For 15 crystals that contain aluminium, the elastic constant C33 and density have been calculated with PBEsol, using the unnamed plane-wave code. The results are collected in the table below. The mean atomic mass is included for reference. It is obtained from the formula and does not depend on the calculations.

| crystal | C33 (GPa) | mean atomic mass (u) | density (g/cm³) |
|---|---|---|---|
| TiAl2W5 (P-4m2) | 452.8 | 128 | 13.9 |
| Al2WMo5 (P-4m2) | 476.7 | 90 | 10.0 |
| ScHfAl (P4/nmm) | 163.1 | 83 | 6.5 |
| AlGa2Sb2As (P3m1) | 114.9 | 81 | 5.0 |
| ZrAlWC (P-6m2) | 285.6 | 79 | 8.8 |
| Al2CuPt (P4/mmm) | 184.5 | 78 | 9.5 |
| AlGaCdSe4 (I-4) | 51.8 | 75 | 4.9 |
| Al3BiAs2 (I-4m2) | 88.4 | 73 | 4.8 |
| TiTaAl5W (P4/mmm) | 204.3 | 68 | 7.3 |
| Al2NiRh (P4/mmm) | 245.4 | 54 | 7.2 |
| TaAl10W (P312) | 266.5 | 53 | 5.7 |
| Al6CuW (P4/mmm) | 180.1 | 51 | 5.7 |
| AlFeCo2 (Heusler) | 295.2 | 50 | 7.5 |
| AlCoCu (I4mm) | 207.9 | 50 | 7.2 |
| TiAl5Co (P4/mmm) | 239.4 | 35 | 3.8 |

The highest elastic constant C33 in the table belongs to Al2WMo5 (476.7 GPa), the lowest to AlGaCdSe4 (51.8 GPa). Where the density is higher, the elastic constant C33 is usually higher too.

The comparison of ScHfAl with TiAl5Co runs against this tendency. Although the density of ScHfAl is higher, at 6.5 g/cm³ compared with 3.8 g/cm³, its elastic constant C33 of 163.1 GPa is lower than the 239.4 GPa of TiAl5Co. A distinction can be drawn between the 6 crystals that contain tungsten, with a mean elastic constant C33 of 311.0 GPa, and the rest, with 176.7 GPa.